### Ionisation energy, minimum direct gap, surface energy and electron affinity in films that contain nitrogen

Below are ionisation energy, minimum direct gap, surface energy and electron affinity for 16 films that contain nitrogen. All values come from PBE calculations run in the unnamed code.

| crystal | crystal structure | film | ionisation energy (eV) | minimum direct gap (eV) | surface energy (J/m²) | electron affinity (eV) |
|---|---|---|---|---|---|---|
| AlGaIn2N4(11-20) | P3m1 | 5.1 Å | 5.167 | 0.59 | 1.38 | 4.573 |
| GaInAsN(11-20) | R3m | 7.4 Å | 4.592 | 0.45 | -0.10 | 4.384 |
| InBPN(11-20) | P3m1 | 6.8 Å | 4.831 | 0.48 | 0.59 | 4.346 |
| GaIn2As2N(100) | Imm2 | 5.9 Å | 4.867 | 0.80 | 0.41 | 4.201 |
| GaIn3N4(010) | Cm | 3.5 Å | 5.378 | 1.38 | 0.99 | 4.195 |
| ZnSiN2(11-20) | P3m1 | 7.7 Å | 5.194 | 1.06 | 0.95 | 4.131 |
| Al3AsN2(100) | Imm2 | 4.9 Å | 5.094 | 1.29 | 1.12 | 4.095 |
| Al2InN3(11-20) | P3m1 | 9.8 Å | 5.212 | 1.13 | 1.46 | 4.080 |
| AlBN2(010) | Pmc2_1 | 5.0 Å | 6.112 | 2.72 | 1.54 | 4.023 |
| Al2Ga2AsN3(010) | Cm | 8.4 Å | 4.859 | 0.93 | 0.44 | 3.932 |
| ZrTiN2O(010) | Cc | 5.4 Å | 5.699 | 1.91 | 1.21 | 3.848 |
| YInB2N4(010) | Cm | 5.8 Å | 4.346 | 0.84 | 0.43 | 3.534 |
| Y2ScInN4(100) | I4/mmm | 9.5 Å | 3.431 | 0.39 | 0.85 | 3.041 |
| AlN(110) | zinc blende | 15.6 Å | 5.645 | 2.91 | 2.22 | 2.930 |
| Y2Sc3N5(110) | I4/mmm | 4.7 Å | 3.022 | 0.51 | 0.96 | 2.514 |
| Sc3AlN4(010) | C2/m | 6.2 Å | 3.535 | 1.36 | 2.35 | 2.421 |

At 6.112 eV, the ionisation energy of AlBN2(010) is the highest in the table. At 3.022 eV, that of Y2Sc3N5(110) is the lowest. For most crystals, the larger the minimum direct gap, the higher the ionisation energy. Sc3AlN4(010) and AlGaIn2N4(11-20) go against this. Sc3AlN4(010) has the larger minimum direct gap (1.36 eV against 0.59 eV), yet its ionisation energy, 3.535 eV, is lower than that of AlGaIn2N4(11-20), 5.167 eV. Splitting the table by whether the crystals contain scandium gives a mean ionisation energy of 3.329 eV for those 3 and 5.154 eV for the others. GaIn3N4(010) and Sc3AlN4(010) have nearly the same minimum direct gap (1.38 eV and 1.36 eV) but clearly different ionisation energies (5.378 eV and 3.535 eV).